We calculate lattice parameter c and lattice parameter b for 10 crystals of space group P2_1/m that contain tellurium with PBE+D3(BJ), using GPAW, and list them below.

```
crystal      c (Å)  b (Å)
BiSbTe3    10.4308  4.314
BiSbTe2Se  10.1324  4.237
SbAsTe2Se   9.9156  4.056
ScSbTe2Se  10.1058  4.021
Hf2TeSe3   12.5292  3.758
TiMoTe4    13.4528  3.531
NbWTe4     13.1600  3.482
MoTe2      13.1783  3.464
W2TeSe3    13.1261  3.330
MoTeSe     13.0958  3.279
```

Across the table, lattice parameters b and lattice parameters c mostly move in opposite directions. Compare TiMoTe4 with MoTeSe: the lattice parameter b of TiMoTe4 is larger at 3.531 Å (against 3.279 Å), but its lattice parameter c of 13.4528 Å is larger than the 13.0958 Å of MoTeSe. Splitting the table gives a mean lattice parameter c of 10.1462 Å for the 4 crystals that contain antimony and 13.0904 Å for the rest.